Distance to the site's neighbours, substitution energy and change in volume per atom of point defects in crystals that contain gallium

The values below are calculated with PBEsol in VASP and cover the distance to the site's neighbours, substitution energy and change in volume per atom of 12 point defects in crystals that contain gallium.

```
crystal     crystal structure                      defect  mean distance to neighbours (Å)  substitution energy (eV)  change in volume (%)
GaInTe2                  R-3m  Ni-doped, cell of 28 atoms                             2.71                       0.6                -3.371
Al4GaInAs6               C222   S-doped, cell of 24 atoms                             2.46                       0.1                -0.492
Al2GaIn2P5                R3m   S-doped, cell of 30 atoms                             2.48                       0.3                 0.232
GaBi              zinc blende  Cd-doped, cell of 32 atoms                             2.82                       0.2                 0.372
AlGa3In4N8               P3m1  Pb-doped, cell of 48 atoms                             2.19                       2.0                 0.902
Ga4In3P7                   Cm  Sn-doped, cell of 28 atoms                             2.55                       1.1                 0.937
AlGa2AsP2                P3m1  Mg-doped, cell of 24 atoms                             2.52                       1.0                 0.990
AlGaO3                    R3c  In-doped, cell of 40 atoms                             2.14                       1.3                 1.765
GaInN2                  I-42d  Cd-doped, cell of 32 atoms                             2.19                       3.5                 2.223
Al2Ga3InN6               P3m1  Hg-doped, cell of 36 atoms                             2.26                       6.1                 2.341
GaBO3                    R-3c  Si-doped, cell of 40 atoms                             1.67                       2.6                 3.179
GaAlN2                    R3m  Pb-doped, cell of 28 atoms                             2.26                       5.9                 4.665
```

The largest change in volume per atom belongs to Pb-doped GaAlN2, with 4.665 %. At the other end, the change in volume per atom of Ni-doped GaInTe2 is smallest, with -3.371 %. The substitution energy and the change in volume per atom follow a common tendency, with a higher substitution energy generally going with a larger change in volume per atom. Compared with Cd-doped GaBi, Ni-doped GaInTe2 has a higher substitution energy (0.6 eV against 0.2 eV) but a smaller change in volume per atom (-3.371 % against 0.372 %), contrary to the trend. Pb-doped AlGa3In4N8 and Mg-doped AlGa2AsP2 form a further counterexample. Although Pb-doped AlGa3In4N8 has the higher substitution energy (2.0 eV versus 1.0 eV), it has a smaller change in volume per atom, with 0.902 % against 0.990 % for Mg-doped AlGa2AsP2. The mean change in volume per atom is 2.533 % among the 4 crystals that contain nitrogen and 0.451 % among the others.

We treat the defects as neutral and take the pure elements as the reservoirs for exchanged atoms.